For 8 films that contain oxygen, the table gives the band gap and maximum atomic spin moment, all calculated in the unnamed plane-wave code at the HSEsol level. The crystal structures were relaxed with PBEsol before these calculations.

| crystal | crystal structure | film | band gap (eV) | max. spin moment of an atom (μB) |
|---|---|---|---|---|
| Ti9Se4O14(110) | – | 12 Å, Se at the surface | 0.0 | 0.5 |
| La2Co2Se2O3(100) | I4/mmm | 4.0 Å | 0.0 | 2.3 |
| VO2(100) | rutile | 11.3 Å | 0.0 | 1.1 |
| Ti2Nb2SO7(100) | – | 13 Å, S at the surface | 0.0 | 0.2 |
| Sr2Fe2Se2OF2(100) | I4/mmm | 4.0 Å | 1.8 | 3.5 |
| MoO2(111) | – | 8 Å, O at the surface | 2.2 | 1.4 |
| NiWO4(001) | P2/c | 9.8 Å | 3.2 | 1.7 |
| GdNbO4(001) | I4_1/a | 11.0 Å | 5.2 | 6.9 |

Among these, GdNbO4(001) has the largest maximum atomic spin moment (6.9 μB) and Ti2Nb2SO7(100) has the smallest maximum atomic spin moment (0.2 μB). In most cases, the crystals with a larger band gap also show a larger maximum atomic spin moment. MoO2(111) and La2Co2Se2O3(100) go against the trend. With 2.2 eV against 0.0 eV, MoO2(111) has the larger band gap, yet its maximum atomic spin moment of 1.4 μB is smaller than the 2.3 μB of La2Co2Se2O3(100). NiWO4(001) and Sr2Fe2Se2OF2(100) also go against the trend. NiWO4(001) has the larger band gap (3.2 eV against 1.8 eV), yet its maximum atomic spin moment is smaller (1.7 μB against 3.5 μB).